## Point defects in crystals that contain sulfur: substitution energy and maximum gap near the Fermi level

This table covers 13 point defects in crystals that contain sulfur. For each crystal it gives the substitution energy and maximum gap near the Fermi level. The values come from calculations with rev-vdW-DF2, run in VASP.

```
crystal	crystal structure	defect	substitution energy (eV)	max. gap near the Fermi level (eV)
SbSI	Pnma	Sn-doped, cell of 24 atoms	0.3	1.2
Ga2SeS	R3m	Cl-doped, cell of 28 atoms	0.8	1.0
ZnPbS2	R3m	F-doped, cell of 28 atoms	-1.0	0.9
HfSnS4	P-3m1	Bi-doped, cell of 24 atoms	5.0	0.8
WSeS	P-6m2	P-doped, cell of 24 atoms	1.6	0.7
Ge2SeS	Pmn2_1	Al-doped, cell of 32 atoms	-0.1	0.6
MnPS3	C2/m	Co-doped, cell of 30 atoms	1.0	0.6
Ge4SnTe4S	R3m	Se-doped, cell of 30 atoms	-0.2	0.6
HfS2	CdI2 type	P-doped, cell of 27 atoms	2.7	0.6
Sn2SeS3	P3m1	Te-doped, cell of 36 atoms	0.8	0.5
W2Te3S	P3m1	I-doped, cell of 24 atoms	1.6	0.5
GeSb2S4	R3m	Ga-doped, cell of 28 atoms	-0.2	0.4
Sb2S3	R-3m	Cl-doped, cell of 35 atoms	-0.2	0.4
```

The substitution energy does not follow the maximum gap near the Fermi level in any clear way here. All defects here carry no charge. The energies refer to exchanging atoms with the pure elements.